# Mean nearest-neighbour distance and density for a set of crystals that contain copper

This table collects mean nearest-neighbour distance and density for 16 crystals that contain copper, each calculated with SCAN in GPAW.

```
crystal         structure  mean nearest-neighbour distance (Å)  density (g/cm³)
Ti2CuPt              P4mm                                 2.61              9.9
AlInCu       half-Heusler                                 2.59              6.4
NaZn2CuH6           Fm-3m                                 1.92              4.2
AlCuSe2             I-42d                                 2.40              4.8
Al4CuW             I4/mmm                                 2.57              5.7
AlCdCuHgSe4           I-4                                 2.47              6.0
CuPt               P4/mmm                                 2.63             16.3
ZnCu2GeSe4          I-42m                                 2.40              5.6
Al2NiCu              P3m1                                 2.45              5.6
NaTiCuN2            P-4m2                                 2.11              3.9
KTiCuN2             P-4m2                                 2.17              3.8
Al2CuAuSe4            I-4                                 2.43              5.8
Mg2Cu2SnSb          P-4m2                                 2.66              6.0
CuPt                 R-3m                                 2.63             16.1
MgCuSb       half-Heusler                                 2.66              6.0
CuI           zinc blende                                 2.61              5.8
```

The density is highest for CuPt (P4/mmm) and lowest for KTiCuN2, at 16.3 g/cm³ and 3.8 g/cm³ respectively. On the whole, mean nearest-neighbour distance follows density: where the density is higher, the mean nearest-neighbour distance tends to be larger.

Ti2CuPt and Mg2Cu2SnSb go against this: Ti2CuPt has the higher density of the two (9.9 g/cm³ against 6.0 g/cm³), yet its mean nearest-neighbour distance is smaller, 2.61 Å against 2.66 Å. A mean density of 14.1 g/cm³ holds for the 3 crystals that contain platinum, against 5.4 g/cm³ for the rest.